Using VASP with MGGAC, we computed the band gaps of 10 crystals of three elements. The results are listed in the table. The crystal structures used here had been relaxed beforehand with r2SCAN. Unlike the other columns, the mean atomic mass did not come from the calculations, since it follows from the formula alone.

\begin{tabular}{lrrr}
\hline
crystal & structure & mean atomic mass (u) & band gap (eV) \\
\hline
ZrZnN2 & P3m1 & 46.15 & 2.65 \\
Ga2SbP & P-4m2 & 73.05 & 1.07 \\
V2MoO8 & Cmm2 & 29.62 & 1.41 \\
HfTiPd6 & P4/mmm & 108.11 & 0.00 \\
CaHfO3 & P6\_3/mmc & 53.31 & 4.59 \\
VPtSi & Pnma & 91.37 & 0.00 \\
ZrHfPd6 & P4/mmm & 113.53 & 0.00 \\
ZnSnAs2 & P-4m2 & 83.48 & 0.94 \\
AlCu12Sn3 & P-6m2 & 71.60 & 0.00 \\
PtSnS4 & P2/m & 73.67 & 0.30 \\
\hline
\end{tabular}

I found that a higher mean atomic mass usually went together with a smaller band gap. This did not hold for ZnSnAs2 and AlCu12Sn3. The mean atomic mass of ZnSnAs2 was higher, 83.48 u against 71.60 u, yet its band gap was larger, 0.94 eV against 0.00 eV.